# The band gap and volume per atom of crystals that contain magnesium

This table gathers band gap and volume per atom for 16 crystals that contain magnesium. All of them came from r2SCAN+D3(BJ) calculations run in GPAW 26.7.0.

| crystal | band gap (eV) | volume per atom (Å³) |
|---|---|---|
| LiMg2Hg (Heusler) | 0.000 | 18.66 |
| MgSiAs2 (P3m1) | 0.000 | 23.66 |
| LiMg (CsCl type) | 0.000 | 19.65 |
| Mg2Pb (antifluorite) | 0.287 | 25.96 |
| CaMg2SbN (P4/mmm) | 0.486 | 18.30 |
| Mg3BeC2 (Pn-3m) | 1.071 | 11.60 |
| Mg2C (antifluorite) | 1.117 | 13.07 |
| MgCdTe2 (P3m1) | 1.913 | 33.77 |
| MgCdSe2 (P3m1) | 1.949 | 27.09 |
| MgCdSeS (P3m1) | 2.001 | 25.31 |
| MgCdTe2 (P-4m2) | 2.082 | 33.73 |
| MgSe2 (Pa-3) | 2.095 | 22.12 |
| MgTe (zinc blende) | 3.203 | 33.21 |
| MgSe (zinc blende) | 3.410 | 25.90 |
| MgCl2 (CdI2 type) | 6.422 | 21.84 |
| KMgF3 (cubic perovskite) | 8.400 | 12.46 |

Among these crystals, MgCdTe2 (P3m1) had the largest volume per atom, at 33.77 Å³, and Mg3BeC2 the smallest, at 11.60 Å³. In this table, the band gap and the volume per atom showed no clear relation to each other. The band gap hardly separated MgCdTe2 (P-4m2) from MgSe2 (2.082 eV against 2.095 eV). The volume per atom did, at 33.73 Å³ against 22.12 Å³. For the 3 crystals that contain tellurium, the average volume per atom was 33.57 Å³. The remaining crystals averaged 20.43 Å³.